Listed here are 12 sulfur vacancies with their maximum shift of a host atom, defect formation energy and outward shift of the neighbours, each obtained from a PET-OMat-S calculation in UPET 0.3.1.

```
crystal,crystal structure,defect,max. shift of a host atom (Å),defect formation energy (eV),mean outward shift of neighbours (Å)
FeNiSb2S2,Pm,"S vacancy (next to 1 Fe, 2 Ni and 1 Sb), cell of 23 atoms",0.34,2.119,0.02
ZnCdHgS3,P3m1,"S vacancy (next to 3 Cd and 1 Hg), +2% biaxial strain in the (0001) plane, cell of 23 atoms",1.57,1.688,-0.23
Zr5S8,R-3m,"S vacancy (3-fold site), cell of 25 atoms",0.07,0.669,0.07
Cd2HgS3,P3m1,"S vacancy (site 1 of 6), cell of 35 atoms",1.14,1.108,-0.10
Zn4SeS3,P3m1,"S vacancy (site 2 of 3), cell of 31 atoms",0.67,3.631,-0.18
Cd3Se2S,Cm,"S vacancy (site 2 of 2), cell of 23 atoms",0.80,2.632,-0.18
Mg4TeSeS2,Cmmm,"S vacancy, cell of 31 atoms",0.40,3.992,0.32
FeS2,Pnnm,"S vacancy, cell of 23 atoms",0.18,1.806,0.02
ReTeS,F-43m,"S vacancy, cell of 23 atoms",0.04,3.202,-0.02
SiSn3S8,–,"S vacancy (site 3 of 3), sheet, cell of 23 atoms",0.45,1.502,0.06
GaCuS2,P3m1,"S vacancy (next to 3 Cu and 1 Ga), −4.5% biaxial strain in the (0001) plane, cell of 35 atoms",0.83,0.442,-0.69
Ga3SbS4,I4/mmm,"S vacancy (next to 5 Ga and 1 Sb), cell of 31 atoms",2.57,0.459,-0.56
```

Among these crystals, the S vacancy in Mg4TeSeS2 has the largest outward shift of the neighbours (0.32 Å) and the S vacancy in GaCuS2 the smallest (-0.69 Å). Looking across the table, outward shift of the neighbours tends to fall as maximum shift of a host atom rises, although the trend is not strict. For the S vacancy in Mg4TeSeS2 and the S vacancy in ReTeS, things go the other way: the S vacancy in Mg4TeSeS2 leads in maximum shift of a host atom with 0.40 Å against 0.04 Å, but its outward shift of the neighbours is larger, at 0.32 Å compared with -0.02 Å. In these results, defects are neutral and energies refer to atoms exchanged with the pure elements.